For this report, the formation energy, mean nearest-neighbour distance and density of 16 crystals of space group I-42d were calculated with SevenNet-l3i5 using SevenNet 0.13.0, and the results are collected in the following table.

```
crystal  formation energy (eV/atom)  mean nearest-neighbour distance (Å)  density (g/cm³)
AlAuTe2                       −0.34                                 2.71             6.33
AlAuSe2                       −0.44                                 2.50             6.26
AlAuS2                        −0.56                                 2.36             5.53
ZnSnAs2                       −0.20                                 2.54             5.25
AlCuTe2                       −0.36                                 2.61             5.13
MnCdTe2                       −0.29                                 2.78             5.13
CdSiSb2                        0.06                                 2.68             5.08
ZnGeAs2                       −0.17                                 2.48             5.07
CdSiAs2                       −0.14                                 2.47             4.85
ZnBeSe2                       −0.76                                 2.31             4.72
CdGeP2                        −0.11                                 2.42             4.42
GaInP2                        −0.32                                 2.44             4.35
Mg2SnO4                       −2.13                                 1.98             3.96
AlAgS2                        −0.77                                 2.35             3.80
Mg2TiO4                       −2.84                                 1.88             2.92
SiO2                          −2.80                                 1.63             2.12
```

There is a tendency in the table for a higher formation energy to go together with a larger mean nearest-neighbour distance, even if not every crystal fits it. An example that breaks the trend is CdGeP2, whose formation energy of −0.11 eV/atom is higher than the −0.34 eV/atom of AlAuTe2, but whose mean nearest-neighbour distance of 2.42 Å is smaller than the 2.71 Å of AlAuTe2. The crystals CdSiAs2 and AlCuTe2 break the pattern as well, since CdSiAs2 combines the higher formation energy of the two (−0.14 eV/atom vs. −0.36 eV/atom) with a smaller mean nearest-neighbour distance (2.47 Å vs. 2.61 Å). When only one element is changed down a group, as in AlAuS2 −0.56 eV/atom, AlAuSe2 −0.44 eV/atom, AlAuTe2 −0.34 eV/atom, the formation energy goes up at every step. The 3 crystals that contain oxygen have a mean formation energy of −2.59 eV/atom, compared with −0.34 eV/atom for the rest.